Maximum atomic spin moment and mean nearest-neighbour distance for a set of crystals of three elements

This table contains 7 crystals of three elements and their maximum atomic spin moment and mean nearest-neighbour distance, each calculated with PBE in VASP 6.6.1.

```
crystal	max. spin moment of an atom (μB)	mean nearest-neighbour distance (Å)
MnZn5Te6 (P3m1)	4.3	2.687
NbMnRu2 (Heusler)	3.5	2.682
NbMnFe4 (P-6m2)	3.3	2.490
Fe2Pd3Pt3 (P4mm)	3.3	2.749
Co10NiIr (P3m1)	1.7	2.466
V2CrO6 (I-42m)	1.4	1.832
Li3FeN2 (Ibam)	0.8	1.995
```

The maximum atomic spin moment is mostly larger where the mean nearest-neighbour distance is larger, though not in every case. The tendency does not hold for Fe2Pd3Pt3 and NbMnRu2. Although Fe2Pd3Pt3 has the larger mean nearest-neighbour distance, 2.749 Å compared with 2.682 Å, its maximum atomic spin moment of 3.3 μB is smaller than the 3.5 μB of NbMnRu2. The mean nearest-neighbour distance ranges from 1.832 Å for V2CrO6 to 2.749 Å for Fe2Pd3Pt3. The mean nearest-neighbour distance of NbMnFe4 (2.490 Å) is close to that of Co10NiIr (2.466 Å), whereas the maximum atomic spin moment differs markedly, at 3.3 μB and 1.7 μB.